### Results for crystals of three elements: elastic constant C44, elastic constant C12 and density

Each of the 11 crystals of three elements in the table was calculated with PBEsol in the unnamed code, and the table gives the resulting elastic constant C44, elastic constant C12 and density.

| crystal | C44 (GPa) | C12 (GPa) | density (g/cm³) |
|---|---|---|---|
| TiAl2Ir (I-4m2) | 86.7 | 145.01 | 8.40 |
| NbCo6Mo (P4/mmm) | 158.8 | 211.22 | 9.81 |
| TiZnNi2 (Heusler) | 104.2 | 166.19 | 7.90 |
| Fe2NiSn (F-43m) | 104.8 | 161.04 | 9.22 |
| CdGeSe2 (P4/mmm) | 24.9 | 63.95 | 6.51 |
| CaRu4Sn6 (I-42m) | 64.9 | 83.65 | 8.36 |
| HgZnTe2 (R3m) | 16.1 | 32.18 | 6.96 |
| Ta3WN4 (P-6m2) | 201.3 | 211.08 | 15.52 |
| La2Zr2O7 (Fd-3m) | 91.6 | 114.50 | 6.14 |
| Cu6PtRh (P-6m2) | 42.7 | 192.53 | 11.59 |
| ZnCdSe2 (P-4m2) | 28.8 | 31.93 | 5.55 |

Among these crystals, Ta3WN4 has the highest density, 15.52 g/cm³, and ZnCdSe2 has the lowest, 5.55 g/cm³. As a rule, though not without exceptions, the elastic constant C12 is higher for crystals whose density is higher. The tendency does not hold for TiAl2Ir and TiZnNi2. Although the density of TiAl2Ir is higher (8.40 g/cm³ compared with 7.90 g/cm³), its elastic constant C12 of 145.01 GPa is lower than the 166.19 GPa of TiZnNi2. Here, too, the tendency does not hold. For HgZnTe2, the density is higher than for La2Zr2O7 (6.96 g/cm³ and 6.14 g/cm³), whereas the elastic constant C12 is lower (32.18 GPa and 114.50 GPa). The mean density is 6.80 g/cm³ for the 3 crystals that contain zinc and 9.44 g/cm³ for all other entries.